Table of volume per atom, density and effective hole mass for crystals that contain zinc

For 8 crystals that contain zinc, the table gives the volume per atom, density and effective hole mass as calculated with PBEsol in VASP.

```
crystal       structure  volume per atom (Å³)  density (g/cm³)  hole mass (mₑ)
KZnInH6           P-6m2                 14.81              2.8           0.982
Mg2Zn3S5            R3m                 20.50              3.3           0.513
MgZn3SeS3           R3m                 20.82              3.9           0.375
Zn2GaAgS4         I-42m                 20.05              4.5           0.444
Mg6ZnSe7           R-3m                 19.96              4.5           0.653
ZnSiSbAs             C2                 24.15              5.0           0.233
Zn2Be3Cd2Se7        R3m                 21.51              5.2           0.451
ZnIn2Te2Se2        Fmm2                 29.88              5.6           0.144
```

On the whole, the volume per atom is smaller where the effective hole mass is larger. The tendency does not hold for Mg2Zn3S5 and Zn2GaAgS4: Mg2Zn3S5 has the larger effective hole mass, 0.513 mₑ against 0.444 mₑ, but a larger volume per atom, 20.50 Å³ against 20.05 Å³. The volume per atom ranges from 14.81 Å³ for KZnInH6 to 29.88 Å³ for ZnIn2Te2Se2.